### Crystals of three elements: Debye temperature, mean nearest-neighbour distance and shear modulus

The table lists the Debye temperature, mean nearest-neighbour distance and shear modulus of 9 crystals of three elements, calculated with PET-MAD-S 1.6+D3(BJ) in UPET 0.3.1.

| crystal | structure | elastic Debye temperature (K) | mean nearest-neighbour distance (Å) | shear modulus (GPa) |
|---|---|---|---|---|
| Cs7KF8 | Fm-3m | 185 | 2.91 | 12 |
| Cs5Ca2As3 | I4/mmm | 175 | 3.45 | 13 |
| Rb5KF6 | C2/m | 241 | 2.73 | 15 |
| La2Br5Cl | Pm | 195 | 3.05 | 16 |
| Ga2HgS4 | Ama2 | 236 | 2.30 | 20 |
| In4AsP3 | Pm | 269 | 2.55 | 29 |
| GaInAs2 | Amm2 | 275 | 2.50 | 33 |
| Ca2SeS | P4/mmm | 394 | 2.89 | 39 |
| AlInS3 | R32 | 392 | 2.45 | 41 |

As a rule, though not without exception, the crystals with a higher Debye temperature also show a higher shear modulus. The tendency does not hold for Cs7KF8 compared with Cs5Ca2As3. Although the Debye temperature of Cs7KF8 is higher, 185 K as opposed to 175 K, its shear modulus of 12 GPa is lower than the 13 GPa of Cs5Ca2As3.

For the 3 crystals that contain sulfur, the Debye temperature averages 341 K. The remaining crystals average 223 K. Of all entries, the Debye temperature is highest for Ca2SeS, at 394 K, and lowest for Cs5Ca2As3, at 175 K.